**A table of maximum gap near the Fermi level and defect formation energy for point defects in crystals that contain zinc**

The table we put together listed the maximum gap near the Fermi level and defect formation energy of 9 point defects in crystals that contain zinc, all calculated with PBE in Quantum ESPRESSO.

```
crystal     crystal structure                                             defect  max. gap near the Fermi level (eV)  defect formation energy (eV)
Sc2ZnS4                spinel                  Sc interstitial, cell of 29 atoms                                 0.5                          -1.0
ZnTe              zinc blende                   O interstitial, cell of 33 atoms                                 1.1                          -0.2
ZnAlInS4                  R3m                In-on-Zn antisite, cell of 28 atoms                                 1.3                           1.1
Zn2Cd4SeS5                 Cm                   H interstitial, cell of 25 atoms                                 1.0                           1.8
MgZn2O3                Cmc2_1                Zn-on-Mg antisite, cell of 24 atoms                                 1.4                           2.4
ZnCd2HgSe4               P3m1                       Zn vacancy, cell of 31 atoms                                 0.3                           2.9
Li6ZnO4              P4_2/nmc  Zn-on-Li antisite (site 2 of 2), cell of 44 atoms                                 2.8                           3.5
ZnCdW2O8                   P2          O vacancy (site 2 of 4), cell of 23 atoms                                 1.5                           4.0
ZnBe3O4                  Amm2         Be vacancy (site 2 of 2), cell of 31 atoms                                 3.9                           7.7
```

- On the whole, maximum gap near the Fermi level and defect formation energy moved together here. Where the maximum gap near the Fermi level was larger, the defect formation energy was mostly higher.
- The O interstitial in ZnTe and the Zn vacancy in ZnCd2HgSe4 were among the cases that broke the trend. With 1.1 eV, the O interstitial in ZnTe had a maximum gap near the Fermi level that was larger than the 0.3 eV of the Zn vacancy in ZnCd2HgSe4, and still its defect formation energy of -0.2 eV was lower than the 2.9 eV of the Zn vacancy in ZnCd2HgSe4.
- The largest maximum gap near the Fermi level in the table belonged to the Be vacancy in ZnBe3O4 (3.9 eV), and the smallest maximum gap near the Fermi level belonged to the Zn vacancy in ZnCd2HgSe4 (0.3 eV).

For the defects, we used neutral charge states and energies relative to the pure elements, with which atoms were exchanged.